The band gaps of 8 crystals that contain carbon were calculated with LDA in FLEUR and are gathered in the table that follows. All structures were first relaxed with HSE06, and the properties were then calculated on those geometries. The mean atomic mass in the table is not a calculated result but follows directly from the chemical formula.

```
crystal     structure  mean atomic mass (u)  band gap (eV)
SiC              P3m1                 20.05           1.70
SiGe2SnC4  I2_12_12_1                 42.51           1.42
Ga4C3            R-3m                 44.99           0.16
SiC            P6_3mc                 20.05           2.18
Al4CN2O         I-42m                 20.49           1.89
GeSnC2          P-4m2                 53.84           1.28
GeSiC2          P-4m2                 31.18           1.41
Al4SeCN2        I-42m                 28.37           0.43
```

Crystals with a larger band gap tend to have a lower mean atomic mass, though the trend is not strict. Compare SiGe2SnC4 with Al4SeCN2. The former has the larger band gap, 1.42 eV against 0.43 eV, but its mean atomic mass is higher, 42.51 u against 28.37 u. Of the crystals in the table, SiC (P6_3mc) has the largest band gap, at 2.18 eV, and Ga4C3 has the smallest, at 0.16 eV.